The values below are Poisson's ratio, volume per atom and Young's modulus of 12 crystals that contain silicon, computed with SevenNet-l3i5 as implemented in SevenNet.

```
crystal           Poisson's ratio  volume per atom (Å³)  Young's modulus (GPa)
Si5Sn (Cmc2_1)               0.31                 24.16                   70.6
Si11C (P3m1)                 0.29                 18.81                  119.8
Pt2SiGe3 (Pn-3m)             0.46                 17.61                   24.9
NiPd2RuSi4 (Pm)              0.38                 14.08                  122.9
ZrSiC2 (R3m)                 0.35                 13.91                  137.3
SiGe3N4O2 (P1)               0.22                 13.63                  152.5
TiIrRu2Si4 (Pm)              0.38                 13.62                  139.7
TiVSi4 (F222)                0.30                 13.28                  174.7
Ti3SiC4 (P-43m)              0.41                 12.65                   92.2
Zr2HfSiO8 (Cmmm)             0.29                 11.73                  263.0
Mg4TiSiO8 (P3m1)             0.30                 11.21                  126.5
ZnSiO3 (R3c)                 0.27                  8.73                  314.7
```

Of all entries, ZnSiO3 has the highest Young's modulus, 314.7 GPa, and Pt2SiGe3 the lowest, 24.9 GPa. Where the volume per atom is larger, the Young's modulus is usually lower.

Compare ZrSiC2 and Ti3SiC4: the volume per atom is 13.91 Å³ for ZrSiC2 and 12.65 Å³ for Ti3SiC4, yet the Young's modulus of ZrSiC2, 137.3 GPa, is higher than that of Ti3SiC4, 92.2 GPa. Averaged over the 4 crystals that contain oxygen, the Young's modulus is 214.2 GPa, compared with 110.3 GPa for the rest.